This data set lists the maximum shift of a host atom and outward shift of the neighbours of 9 point defects in crystals that contain sulfur, all calculated with MACE-MPA-0 in MACE.

```json
[
  {"crystal": "AlPbS2F", "crystal structure": "P4/mmm", "defect": "Pb-on-S antisite, cell of 30 atoms", "max. shift of a host atom (Å)": 0.200, "mean outward shift of neighbours (Å)": 0.20},
  {"crystal": "CdPb5TeS5", "crystal structure": "Cm", "defect": "Pb vacancy (site 5 of 5), cell of 23 atoms", "max. shift of a host atom (Å)": 0.778, "mean outward shift of neighbours (Å)": 0.11},
  {"crystal": "La2SO2", "crystal structure": "C2/m", "defect": "S vacancy, +1.2% biaxial strain in the (10-10) plane, cell of 29 atoms", "max. shift of a host atom (Å)": 0.084, "mean outward shift of neighbours (Å)": 0.07},
  {"crystal": "ZrHfTeS3", "crystal structure": "–", "defect": "Te-on-S antisite (site 2 of 3), sheet, cell of 36 atoms", "max. shift of a host atom (Å)": 0.098, "mean outward shift of neighbours (Å)": 0.07},
  {"crystal": "Mg6ZnS7", "crystal structure": "R-3m", "defect": "S-on-Mg antisite (site 3 of 3), cell of 42 atoms", "max. shift of a host atom (Å)": 0.188, "mean outward shift of neighbours (Å)": 0.05},
  {"crystal": "PdS2", "crystal structure": "–", "defect": "S-on-Pd antisite, sheet, cell of 24 atoms", "max. shift of a host atom (Å)": 0.109, "mean outward shift of neighbours (Å)": 0.04},
  {"crystal": "CdHgSeS", "crystal structure": "Pmm2", "defect": "Se vacancy, cell of 31 atoms", "max. shift of a host atom (Å)": 0.800, "mean outward shift of neighbours (Å)": -0.09},
  {"crystal": "Cu6SeS5", "crystal structure": "P3m1", "defect": "Cu vacancy (site 1 of 6), cell of 35 atoms", "max. shift of a host atom (Å)": 0.155, "mean outward shift of neighbours (Å)": -0.13},
  {"crystal": "GaInS2", "crystal structure": "–", "defect": "Ga-on-In antisite, sheet, cell of 36 atoms", "max. shift of a host atom (Å)": 0.195, "mean outward shift of neighbours (Å)": -0.16}
]
```

The outward shift of the neighbours ranges from -0.16 Å for the Ga-on-In antisite in GaInS2 up to 0.20 Å for the Pb-on-S antisite in AlPbS2F. In this table, the outward shift of the neighbours and the maximum shift of a host atom show no clear relation to each other.